For 9 point defects in crystals that contain titanium, the density of states near the Fermi level, distance to the site's neighbours and change in volume per atom were calculated with HISS using the unnamed plane-wave code, and the results are given below.

| crystal | crystal structure | defect | DOS within 0.4 eV of the Fermi level (states/eV per atom) | mean distance to neighbours (Å) | change in volume (%) |
|---|---|---|---|---|---|
| Ti5Se4 | I4/m | Cl-doped, cell of 27 atoms | 0.458 | 2.56 | -0.77 |
| TiCr2 | cubic Laves | Mn-doped, cell of 24 atoms | 0.350 | 2.37 | -0.45 |
| Ti2O | CdI2 type | 5.56% N | 0.228 | 2.09 | 0.04 |
| TiN | rock salt | Pd-doped, cell of 54 atoms | 0.233 | 2.31 | 1.22 |
| Ti6SiGe2 | P-62m | Sb-doped, cell of 54 atoms | 0.432 | 2.67 | 1.31 |
| TiAl2 | I4_1/amd | Hg-doped, cell of 24 atoms | 0.299 | 2.84 | 1.35 |
| Ti2O3 | R-3c | 16.7% F | 0.205 | 2.27 | 1.40 |
| TiCo2 | cubic Laves | Ir-doped, cell of 24 atoms | 0.796 | 2.39 | 2.16 |
| Ti | hcp | La-doped, cell of 36 atoms | 0.643 | 3.01 | 2.32 |

As a tendency, the density of states near the Fermi level increases with the distance to the site's neighbours, so crystals with a larger distance to the site's neighbours mostly show a higher density of states near the Fermi level. Hg-doped TiAl2 and Ir-doped TiCo2 break the pattern. The distance to the site's neighbours is 2.84 Å for Hg-doped TiAl2 and 2.39 Å for Ir-doped TiCo2, yet the density of states near the Fermi level of Hg-doped TiAl2, 0.299 states/eV per atom, is lower than the 0.796 states/eV per atom of Ir-doped TiCo2. Although Mn-doped TiCr2 and Ir-doped TiCo2 are close in distance to the site's neighbours (2.37 Å against 2.39 Å), their densities of states near the Fermi level are clearly apart: 0.350 states/eV per atom for Mn-doped TiCr2 and 0.796 states/eV per atom for Ir-doped TiCo2.